Here we consider 12 crystals of space group P6_3/mmc and report their density, volume per atom and basal-plane Drude plasma energy, which were calculated at the PBEsol level with VASP.

```
crystal  density (g/cm³)  volume per atom (Å³)  basal-plane Drude plasma energy (eV)
Ti2S               4.561                 15.51                                  2.06
Ti2In              6.519                 17.88                                  2.48
SrZnSi             4.322                 23.19                                  2.51
Zr2S               6.010                 19.76                                  2.53
Ti2Al              4.228                 16.07                                  3.01
SrPdAs             6.430                 23.15                                  5.59
SrPtAs             8.524                 23.22                                  5.66
SrIrAs             8.626                 22.76                                  5.92
Pd                12.134                 14.56                                  6.34
NiRu2             11.539                 12.51                                  6.80
CoRu2             11.653                 12.40                                  7.06
PtRu2             15.783                 13.93                                  7.45
```

Crystals with a higher density tend to have a higher basal-plane Drude plasma energy as well. An example of an exception is provided by Ti2In and Ti2Al. The density is higher for Ti2In (6.519 g/cm³) than for Ti2Al (4.228 g/cm³), but the basal-plane Drude plasma energy is lower for Ti2In, at 2.48 eV against 3.01 eV. Although the density of Ti2In (6.519 g/cm³) is close to that of SrPdAs (6.430 g/cm³), the basal-plane Drude plasma energy is quite different: 2.48 eV for Ti2In against 5.59 eV for SrPdAs. If we separate the 3 crystals that contain ruthenium from the rest, their mean basal-plane Drude plasma energy is 7.10 eV, against 4.01 eV for the others. Among these crystals, PtRu2 has the highest basal-plane Drude plasma energy, at 7.45 eV, while Ti2S has the lowest, at 2.06 eV.